## Mean nearest-neighbour distance, maximum zone-centre phonon frequency without LO shift, density and minimum optical phonon frequency of crystals of space group R-3 that contain oxygen

Calculations with PET-OMat-S in UPET 0.3.1 give the mean nearest-neighbour distance, maximum zone-centre phonon frequency without LO shift, density and minimum optical phonon frequency of the 8 crystals of space group R-3 that contain oxygen shown in the table.

| crystal | mean nearest-neighbour distance (Å) | max. phonon at Γ, no LO shift (cm⁻¹) | density (g/cm³) | min. optical phonon at Γ (cm⁻¹) |
|---|---|---|---|---|
| Li2TaPO6 | 1.802 | 902.3 | 5.9 | 142.60 |
| Li2TaNbO6 | 1.998 | 865.6 | 5.8 | −110.22 |
| Li2TaAsO6 | 1.896 | 843.6 | 6.1 | 108.98 |
| Li2TaSbO6 | 1.981 | 831.2 | 6.3 | −76.60 |
| Li2IrWO6 | 1.959 | 824.8 | 7.7 | 103.57 |
| LiNbO3 | 1.962 | 750.7 | 4.2 | 158.90 |
| TiFeBi2O6 | 2.091 | 643.9 | 7.9 | 78.81 |
| La2MnFeO6 | 2.095 | 565.4 | 6.5 | −371.67 |

In most cases the minimum optical phonon frequency is lower where the mean nearest-neighbour distance is larger. Although the mean nearest-neighbour distance of LiNbO3 is larger than that of Li2TaAsO6 (1.962 Å against 1.896 Å), its minimum optical phonon frequency is higher (158.90 cm⁻¹ against 108.98 cm⁻¹). The minimum optical phonon frequency ranges from −371.67 cm⁻¹ for La2MnFeO6 to 158.90 cm⁻¹ for LiNbO3. The mean nearest-neighbour distance of TiFeBi2O6 (2.091 Å) is close to that of La2MnFeO6 (2.095 Å), while the minimum optical phonon frequency is 78.81 cm⁻¹ and −371.67 cm⁻¹ respectively. By convention, the table gives imaginary phonon frequencies as negative numbers, and a structure showing one is unstable in this form. The calculations do not establish whether all of these crystals can be made, and some of them exist only on paper.